Calculated formation energy, Poisson's ratio and transverse speed of sound of 8 crystals of space group Imm2 (MACE-MPA-0, MACE 0.3.16).

| crystal | formation energy (eV/atom) | Poisson's ratio | transverse speed of sound (km/s) |
|---|---|---|---|
| YSc2In2N5 | -0.99 | 0.235 | 4.090 |
| HfTa2V2C5 | -0.63 | 0.244 | 4.173 |
| VWN2 | -0.62 | 0.312 | 3.516 |
| MgCd4Te5 | -0.57 | 0.339 | 1.530 |
| Al3SbP2 | -0.44 | 0.296 | 3.465 |
| Ga3SbP2 | -0.32 | 0.266 | 2.849 |
| In3SbP2 | -0.18 | 0.323 | 2.118 |
| TaNbSb2 | -0.01 | 0.293 | 2.663 |

A higher Poisson's ratio tends to go with a lower transverse speed of sound, with some exceptions. VWN2 is an exception: its Poisson's ratio is higher than that of Ga3SbP2 (0.312 against 0.266), yet its transverse speed of sound is higher (3.516 km/s against 2.849 km/s). The highest transverse speed of sound belongs to HfTa2V2C5, at 4.173 km/s. The lowest transverse speed of sound belongs to MgCd4Te5, at 1.530 km/s.